This table holds 11 crystals of space group R3m that contain arsenic. Its columns give the density, volume per atom and formation energy. All values came from PBE calculations in Quantum ESPRESSO 7.5.

| crystal | density (g/cm³) | volume per atom (Å³) | formation energy (eV/atom) |
|---|---|---|---|
| In5As3P2 | 5.1 | 28.285 | -0.2347 |
| Ga5Sb3As2 | 5.2 | 27.510 | -0.2084 |
| Ga2SbAs | 5.2 | 26.759 | -0.2236 |
| GaInAs2 | 5.2 | 26.657 | -0.2678 |
| AlGa2InSbAs3 | 4.9 | 26.652 | -0.2454 |
| Ga2In5As3P4 | 4.8 | 26.138 | -0.2391 |
| Al2Ga2SbAs3 | 4.4 | 25.235 | -0.3175 |
| AlInAsP | 4.1 | 24.931 | -0.3510 |
| Ga5As3P2 | 4.7 | 22.561 | -0.3692 |
| Al5As3P2 | 3.1 | 22.440 | -0.5387 |
| B2SbAs | 5.6 | 16.172 | 0.2486 |

Density and formation energy tended to rise together. A higher density usually came with a higher formation energy. The tendency failed for GaInAs2 and In5As3P2. GaInAs2 had a higher density (5.2 g/cm³ against 5.1 g/cm³). But its formation energy of -0.2678 eV/atom was lower than the -0.2347 eV/atom of In5As3P2. The highest density belonged to B2SbAs. It came to 5.6 g/cm³. The lowest belonged to Al5As3P2, at 3.1 g/cm³. The mean density was 4.1 g/cm³ for the 4 crystals that contain aluminium. It was 5.1 g/cm³ for all other crystals.